**Computed lattice parameter c, elastic constant C11 and mean nearest-neighbour distance of crystals of space group P31m that contain oxygen**

Let's look at 10 crystals of space group P31m that contain oxygen. We use MACE with MACE-MPA-0 to calculate their lattice parameter c, elastic constant C11 and mean nearest-neighbour distance, and the table sums them up. We work out the mean atomic mass from the formula, so it isn't a result of the calculations.

| crystal | c (Å) | C11 (GPa) | mean atomic mass (u) | mean nearest-neighbour distance (Å) |
|---|---|---|---|---|
| MgZn5O6 | 5.30 | 189 | 37 | 2.00 |
| Zn5CuO6 | 5.30 | 172 | 41 | 2.00 |
| CaZn5O6 | 5.35 | 162 | 39 | 2.02 |
| Li4CS6O | 7.24 | 83 | 21 | 2.03 |
| MgZn2Cd3O6 | 5.71 | 135 | 49 | 2.05 |
| Na2SO | 4.91 | 59 | 24 | 2.05 |
| Cd5CuO6 | 5.72 | 121 | 60 | 2.11 |
| Na2SeO | 5.01 | 36 | 35 | 2.12 |
| Na2TeO | 5.24 | 40 | 47 | 2.18 |
| Zn6Te5O | 6.85 | 80 | 87 | 2.39 |

Elastic constant C11 and mean nearest-neighbour distance tend to pull in opposite directions here: a higher elastic constant C11 usually comes with a smaller mean nearest-neighbour distance. Take Zn6Te5O and Na2SeO. The elastic constant C11 of Zn6Te5O is higher, 80 GPa against 36 GPa, but its mean nearest-neighbour distance, 2.39 Å, is larger than that of Na2SeO, 2.12 Å. MgZn5O6 has the highest elastic constant C11 in the table, 189 GPa, and Na2SeO has the lowest, 36 GPa.